**Computed lattice parameter a, transverse speed of sound and band gap for a set of crystals with the half-Heusler structure**

A table of 14 crystals with the half-Heusler structure is given below, with the lattice parameter a, transverse speed of sound and band gap of each. These quantities were computed with PBE, and CP2K was used for the calculations.

| crystal | a (Å) | transverse speed of sound (km/s) | band gap (eV) |
|---|---|---|---|
| GaCuSi | 5.82 | 1.264 | 0.0 |
| LuNiBi | 6.44 | 2.093 | 0.0 |
| TiOsTe | 6.19 | 2.409 | 0.3 |
| MnIrSb | 6.15 | 1.994 | 0.0 |
| TiNiSi | 5.58 | 4.253 | 0.8 |
| LuNiSb | 6.30 | 2.523 | 0.2 |
| YNiBi | 6.51 | 2.373 | 0.2 |
| TiNiSn | 5.98 | 3.040 | 0.5 |
| NbRuSb | 6.22 | 2.738 | 0.3 |
| HfPtGe | 6.17 | 2.254 | 1.1 |
| TiCoSb | 5.91 | 3.133 | 1.1 |
| LiZnP | 5.76 | 3.757 | 1.3 |
| NbPtSi | 6.02 | 1.711 | 0.0 |
| TiFeTe | 5.91 | 3.093 | 1.0 |

In general, the transverse speed of sound tends to be higher where the band gap is larger. This is a tendency, not a strict rule. An exception to this tendency is formed by HfPtGe and NbRuSb. The band gap of HfPtGe is larger (1.1 eV against 0.3 eV), yet its transverse speed of sound (2.254 km/s) is lower than that of NbRuSb (2.738 km/s). The lowest transverse speed of sound in this set, 1.264 km/s, belongs to GaCuSi, and the highest transverse speed of sound, 4.253 km/s, belongs to TiNiSi.

Band gaps calculated with PBE are usually smaller than measured ones.